For each of 13 films with (001) faces, the table gives the maximum atomic spin moment, surface energy and work function as calculated with PBEsol in VASP 6.6.1.

| crystal | crystal structure | film | max. spin moment of an atom (μB) | surface energy (J/m²) | work function (eV) |
|---|---|---|---|---|---|
| EuS(001) | rock salt | 11.4 Å | 6.58 | 0.6 | 2.6 |
| YCrO4(001) | I4_1/a | 5.6 Å | 0.90 | 0.7 | 4.9 |
| MnS2(001) | Pa-3 | 10.9 Å | 2.76 | 1.2 | 4.9 |
| LaMnSi2(001) | Cmcm | 10.0 Å | 2.76 | 1.6 | 3.7 |
| VO2(001) | P4_2/mnm | 4.2 Å | 0.76 | 1.6 | 4.8 |
| NiPd(001) | C2/m | 13.0 Å | 0.83 | 2.1 | 5.1 |
| CoPt(001) | Pmma | 9.1 Å | 1.95 | 2.1 | 5.4 |
| FeCo5(001) | P2/m | 18.1 Å | 2.45 | 2.5 | 5.2 |
| HfVO4(001) | P2_1 | 14.9 Å | 1.07 | 2.5 | 2.7 |
| Ni(001) | fcc | 8.7 Å | 0.71 | 2.6 | 5.0 |
| MnCoSi(001) | Pnma | 10.2 Å | 3.38 | 2.7 | 4.3 |
| CoRh(001) | C2/m | 8.6 Å | 1.87 | 2.7 | 4.8 |
| Co(001) | fcc | 12.1 Å | 1.81 | 2.9 | 4.8 |

The surface energy does not follow the maximum atomic spin moment in any clear way here.